Mean nearest-neighbour distance and density for a set of crystals of space group P4/mmm that contain iron

Calculations with PET-OMat-S in UPET have given us the mean nearest-neighbour distance and density of 15 crystals of space group P4/mmm that contain iron, which are set out in the table below.

```json
[
  {"crystal": "AlFe6SnC2", "mean nearest-neighbour distance (Å)": 2.042, "density (g/cm³)": 7.77},
  {"crystal": "Mg14FeCuO16", "mean nearest-neighbour distance (Å)": 2.118, "density (g/cm³)": 3.82},
  {"crystal": "TaFeSn2O6", "mean nearest-neighbour distance (Å)": 2.127, "density (g/cm³)": 7.30},
  {"crystal": "RbFeF4", "mean nearest-neighbour distance (Å)": 2.130, "density (g/cm³)": 3.53},
  {"crystal": "Ga2Fe6C", "mean nearest-neighbour distance (Å)": 2.188, "density (g/cm³)": 7.97},
  {"crystal": "Fe13Ni3", "mean nearest-neighbour distance (Å)": 2.462, "density (g/cm³)": 8.11},
  {"crystal": "Fe2CoNi5", "mean nearest-neighbour distance (Å)": 2.478, "density (g/cm³)": 8.76},
  {"crystal": "FeNi3", "mean nearest-neighbour distance (Å)": 2.483, "density (g/cm³)": 8.78},
  {"crystal": "Mn3Fe3Ni4", "mean nearest-neighbour distance (Å)": 2.493, "density (g/cm³)": 8.45},
  {"crystal": "TaVFe2", "mean nearest-neighbour distance (Å)": 2.501, "density (g/cm³)": 11.04},
  {"crystal": "TiVFe2", "mean nearest-neighbour distance (Å)": 2.508, "density (g/cm³)": 7.06},
  {"crystal": "Fe2CoCu", "mean nearest-neighbour distance (Å)": 2.527, "density (g/cm³)": 8.45},
  {"crystal": "Fe2CoPd5", "mean nearest-neighbour distance (Å)": 2.689, "density (g/cm³)": 10.34},
  {"crystal": "Fe2CoPt5", "mean nearest-neighbour distance (Å)": 2.702, "density (g/cm³)": 16.61},
  {"crystal": "FeAgPd6", "mean nearest-neighbour distance (Å)": 2.735, "density (g/cm³)": 10.91}
]
```

Looking across the table, the density and the mean nearest-neighbour distance mostly move together, so that a higher density usually comes with a larger mean nearest-neighbour distance. The comparison between Fe13Ni3 and TiVFe2 runs the other way. Although the density of Fe13Ni3 is higher, at 8.11 g/cm³ against 7.06 g/cm³, its mean nearest-neighbour distance is smaller, at 2.462 Å against 2.508 Å.